**Crystals that contain silicon: band gap and effective electron mass**

The table below lists the band gap and effective electron mass of 7 crystals that contain silicon, as calculated with RPBE in GPAW 26.7.0. The calculations use structures that had previously been relaxed with r2SCAN.

| crystal | band gap (eV) | electron mass (mₑ) |
|---|---|---|
| Hf2SiGeO8 (I-4m2) | 5.123 | 0.60 |
| SiGeO4 (I-4) | 5.065 | 0.56 |
| ZrHf2SiO8 (I-4m2) | 4.326 | 0.64 |
| Sr4MgCdSi4O14 (P-4) | 4.207 | 0.50 |
| Hf2TiSiO8 (I-4m2) | 3.794 | 1.70 |
| Sr2CdSi2O7 (P-42_1m) | 3.712 | 0.47 |
| SnSiO4 (I-4) | 3.487 | 0.62 |

Knowing the effective electron mass of a crystal in this table does not allow a reliable estimate of its band gap. The largest band gap is found for Hf2SiGeO8 and the smallest for SnSiO4.

Whether all of these crystals can actually be made is not shown by calculations of this kind, and some of them exist only on paper.